### How crystals that contain sodium compare: maximum zone-centre phonon frequency without LO shift, minimum optical phonon frequency, shear modulus and heat capacity at 300 K

We calculated the maximum zone-centre phonon frequency without LO shift, minimum optical phonon frequency, shear modulus and heat capacity at 300 K of 7 crystals that contain sodium. The method was LDA, and the program was VASP. The results fill the table below.

```
crystal     structure  max. phonon at Γ, no LO shift (cm⁻¹)  min. optical phonon at Γ (cm⁻¹)  shear modulus (GPa)  isobaric heat capacity at 300 K (J/(K·mol of atoms))
Na3Sb           Fm-3m                                   174                             92.1                13.10                                                 25.92
Na2S     antifluorite                                   221                            198.5                20.15                                                 24.01
NaYSe2           R-3m                                   221                            129.2                28.89                                                 24.45
NaYS2            R-3m                                   278                            136.5                34.67                                                 23.55
NaInO2           R-3m                                   488                            156.9                64.08                                                 21.09
NaRhO2           R-3m                                   544                            187.4                76.19                                                 19.32
NaCoO2           R-3m                                   597                            211.2               101.93                                                 18.42
```

The heat capacity at 300 K and the maximum zone-centre phonon frequency without LO shift tend to move in opposite directions. Where the heat capacity at 300 K is higher, the maximum zone-centre phonon frequency without LO shift is usually lower. The heat capacity at 300 K ranges from 18.42 J/(K·mol of atoms) for NaCoO2 up to 25.92 J/(K·mol of atoms) for Na3Sb. 3 crystals in the table contain oxygen. Their mean heat capacity at 300 K is 19.61 J/(K·mol of atoms). For the rest, it is 24.48 J/(K·mol of atoms).